Distance to the site's neighbours and maximum gap near the Fermi level for a set of point defects in crystals that contain aluminium

For each of 9 point defects in crystals that contain aluminium, the table lists the distance to the site's neighbours and maximum gap near the Fermi level. These are computed values, obtained with r2SCAN as implemented in VASP.

<table>
<tr><th>crystal</th><th>crystal structure</th><th>defect</th><th>mean distance to neighbours (Å)</th><th>max. gap near the Fermi level (eV)</th></tr>
<tr><td>Al2AsP</td><td>R3m</td><td>25% Sn</td><td>2.57</td><td>0.3</td></tr>
<tr><td>Al2SbP</td><td>R3m</td><td>Ge-doped, cell of 28 atoms</td><td>2.43</td><td>0.6</td></tr>
<tr><td>Al2GaSb2As</td><td>Imm2</td><td>Sn-doped, cell of 30 atoms</td><td>2.78</td><td>0.8</td></tr>
<tr><td>AlAs</td><td>wurtzite</td><td>5.56% Ge</td><td>2.53</td><td>1.1</td></tr>
<tr><td>Al3InN4</td><td>Pm</td><td>6.25% C</td><td>2.02</td><td>1.3</td></tr>
<tr><td>AlBiO3</td><td>R3c</td><td>Pb-doped, cell of 40 atoms</td><td>2.26</td><td>1.4</td></tr>
<tr><td>Al2InN3</td><td>Cmc2_1</td><td>Ge-doped, cell of 24 atoms</td><td>1.91</td><td>1.5</td></tr>
<tr><td>TaAlPb2O6</td><td>Pmm2</td><td>8.33% F</td><td>2.13</td><td>2.2</td></tr>
<tr><td>AlInO3</td><td>R32</td><td>12.5% Sn</td><td>2.13</td><td>2.9</td></tr>
</table>

The largest distance to the site's neighbours in the table belongs to Sn-doped Al2GaSb2As, at 2.78 Å. The smallest belongs to Ge-doped Al2InN3, at 1.91 Å. In most cases, the crystals with a larger maximum gap near the Fermi level are those with a smaller distance to the site's neighbours. The tendency does not hold for AlInO3 with 12.5% Sn and Ge-doped Al2InN3. With 2.9 eV against 1.5 eV, AlInO3 with 12.5% Sn has the larger maximum gap near the Fermi level, but with 2.13 Å against 1.91 Å, its distance to the site's neighbours is larger. The 3 crystals that contain arsenic have a mean distance to the site's neighbours of 2.63 Å. For the others, the mean is 2.15 Å.